Net spin moment per atom and formation energy for a set of crystals that contain boron

This table gives the net spin moment per atom and formation energy of 6 crystals that contain boron. The figures were calculated, using PBE+U within VASP. The column of mean atomic masses needs no calculation, since it comes straight from the formula.

| crystal | structure | net moment per atom (μB) | mean atomic mass (u) | formation energy (eV/atom) |
|---|---|---|---|---|
| LaMn3B4O12 | R32 | 0.600 | 27 | -2.661 |
| CaGdNi8B2 | P6/mmm | 0.597 | 57 | -0.369 |
| CaMnBO4 | Ccc2 | 0.571 | 24 | -2.682 |
| CaCrBO4 | Ccc2 | 0.429 | 24 | -2.733 |
| CoSnB2O6 | R-3 | 0.300 | 30 | -2.326 |
| Gd3Fe11B4 | P6/mmm | 0.165 | 63 | -0.245 |

There is a tendency, rather than a strict rule, for a higher formation energy to accompany a higher mean atomic mass.